Calculated density of states near the Fermi level and maximum atomic spin moment for films with (010) faces

This memo covers 8 films with (010) faces. For each one the table gives density of states near the Fermi level and maximum atomic spin moment, as calculated with LDA in FLEUR. The geometries were taken as relaxed with PBE, a different method from the one used for these results.

```
crystal,crystal structure,film,DOS within 0.2 eV of the Fermi level (states/eV per atom),max. spin moment of an atom (μB)
Co2Rh(010),Immm,9.0 Å,1.76,1.866
Fe3Co5W2(010),–,"10 Å, W at the surface",1.39,2.582
FeNi(010),P4/mmm,7.2 Å,1.38,2.870
Fe5Ni(010),Cmmm,18.1 Å,1.32,2.652
Mn2Fe3Co5(010),–,"10 Å, Mn at the surface",1.19,3.083
Ti2Fe3Co5(010),–,"10 Å, Ti at the surface",1.14,2.556
FeCo(010),–,"10 Å, Fe at the surface",1.06,2.774
TiMoSi2(010),–,"8 Å, Mo at the surface",0.80,0.000
```

Of all the crystals listed, Mn2Fe3Co5(010) has the largest maximum atomic spin moment (3.083 μB) and TiMoSi2(010) the smallest (0.000 μB). There is no obvious pattern connecting density of states near the Fermi level with maximum atomic spin moment in the table.